# Calculated Fermi velocity, volume per atom and density of crystals that contain ruthenium

In this exercise we examine 17 crystals that contain ruthenium. The table reports their Fermi velocity, volume per atom and density, each calculated with PBE as implemented in VASP. The volumes from PBE are usually a little larger than the measured values, and the densities correspondingly a little too low.

```
crystal   structure  mean Fermi velocity (×10⁵ m/s)  volume per atom (Å³)  density (g/cm³)
CoNiRu         Imm2                            2.37                 11.68             10.4
TiRuCN          R3m                            2.44                 10.21              7.1
NiCuRu         I4mm                            2.74                 12.35             10.0
AlCu2Ru      P4/mmm                            3.20                 13.03              8.1
NbAgRu2     Heusler                            3.11                 15.66             10.7
NbAlRhRu       P4mm                            4.01                 14.79              9.1
NbCuRhRu       P4mm                            3.97                 14.52             10.3
Ga2Ru        P4/mmm                            8.26                 17.25              7.7
IrRu3         P-6m2                            5.83                 13.94             14.8
Co2CuRu          Cm                            2.36                 12.01              9.8
TaRu         P4/mmm                            4.87                 16.00             14.6
RhRu           C2/m                            4.97                 13.90             12.2
AgRh2Ru        P3m1                            2.84                 14.87             11.6
RuW          P4/mmm                            5.96                 15.00             15.8
ScGa2Ru     Heusler                            5.22                 15.71              7.5
MgRuP2          R3m                            3.35                 20.81              3.7
CdRuSbP         R3m                            6.29                 23.49              6.5
```

A general tendency may be observed here: the larger the volume per atom, the higher, as a rule, the Fermi velocity. Consider, as a counterexample, NbAgRu2 and RhRu. The volume per atom is 15.66 Å³ for NbAgRu2 and 13.90 Å³ for RhRu, whereas the Fermi velocity is 3.11 ×10⁵ m/s and 4.97 ×10⁵ m/s, so the Fermi velocity of NbAgRu2 is lower despite its larger volume per atom. Grouping the table, we obtain a mean Fermi velocity of 3.07 ×10⁵ m/s for the 4 crystals that contain copper and of 4.58 ×10⁵ m/s for all others.